The table below lists the band gaps of 14 crystals that contain nitrogen, as I calculated them with G0W0@PBE in VASP 6.6.1. Before the calculations, the crystal structures had been relaxed with r2SCAN. The column with the mean atomic mass is taken from the formula, not from the calculations.

| crystal | structure | mean atomic mass (u) | band gap (eV) |
|---|---|---|---|
| Al5BN6 | P3m1 | 19 | 5.731 |
| Sc3AlN4 | P-43m | 27 | 3.498 |
| ScAl2GaN4 | Pm | 28 | 4.414 |
| YAl3N4 | Pm-3m | 28 | 2.567 |
| YScAl2N4 | P4mm | 30 | 1.018 |
| GaAlN2 | P-4m2 | 31 | 4.331 |
| ScGa2BN4 | P3m1 | 31 | 3.400 |
| AlGa2N3 | R3 | 35 | 3.956 |
| SnCN2 | R-3m | 40 | 0.893 |
| YSc2InN4 | P2/m | 44 | 1.553 |
| ScIn3N4 | Pm-3m | 56 | 0.433 |
| YInN2 | P-3m1 | 58 | 1.298 |
| YIn5N6 | P-3m1 | 62 | 0.809 |
| BaTaNO2 | P4/mmm | 73 | 0.889 |

I find that a higher mean atomic mass usually goes with a smaller band gap here. The tendency does not hold for GaAlN2 and YAl3N4. The mean atomic mass of GaAlN2 is higher (31 u against 28 u), but its band gap (4.331 eV) is larger than that of YAl3N4 (2.567 eV). In this table the largest band gap belongs to Al5BN6, with 5.731 eV, and the smallest band gap to ScIn3N4, with 0.433 eV.

Not all of the crystals here are known to be makeable, and calculations of this kind do not decide it. Some exist only on paper.